**Calculated change in volume per atom and distance to the site's neighbours of point defects in crystals that contain selenium**

The change in volume per atom and distance to the site's neighbours of 15 point defects in crystals that contain selenium appear in the table that follows. They come from calculations with PBE+D3(BJ), carried out in GPAW 26.7.0.

| crystal | crystal structure | defect | change in volume (%) | mean distance to neighbours (Å) |
|---|---|---|---|---|
| HfSn2SeS5 | P3m1 | 20% Sb | 3.23 | 3.03 |
| Hf5Se2S8 | P-3m1 | I-doped, cell of 45 atoms | 0.89 | 2.95 |
| WMo3Se2S6 | P3m1 | Bi-doped, cell of 36 atoms | 2.09 | 2.90 |
| W2Mo2Se3S5 | P3m1 | 16.7% I | 1.54 | 2.83 |
| ZrSe2 | CdI2 type | 25% In, +1% biaxial strain in the (0001) plane | -1.17 | 2.76 |
| MoSeS | P-3m1 | Bi-doped, cell of 36 atoms | 3.46 | 2.70 |
| MoSe2 | P6_3/mmc | Te-doped, cell of 24 atoms | 1.50 | 2.69 |
| NbWSeS3 | P3m1 | 16.7% As | 0.19 | 2.58 |
| TiVSe2S2 | P3m1 | 12.5% Cl | 0.44 | 2.50 |
| NbWTe2Se2 | P3m1 | Cl-doped, cell of 36 atoms | -1.32 | 2.49 |
| TiSe2 | CdI2 type | 25% P | -7.62 | 2.48 |
| TaSe2 | CdI2 type | 5.56% P, −2.25% biaxial strain in the (0001) plane | -0.88 | 2.47 |
| Ge4SeS7 | P3m1 | 3.57% P | -0.41 | 2.44 |
| Ga3InSe4 | Cm | 8.33% Si | -0.26 | 2.43 |
| Ga4SeS3 | P3m1 | Si-doped, cell of 32 atoms | -0.68 | 2.27 |

Crystals with a larger change in volume per atom tend, on the whole, to have a larger distance to the site's neighbours as well. Compare Bi-doped MoSeS with I-doped Hf5Se2S8: Bi-doped MoSeS has the larger change in volume per atom, 3.46 % as against 0.89 %, and yet its distance to the site's neighbours (2.70 Å) is smaller than that of I-doped Hf5Se2S8 (2.95 Å).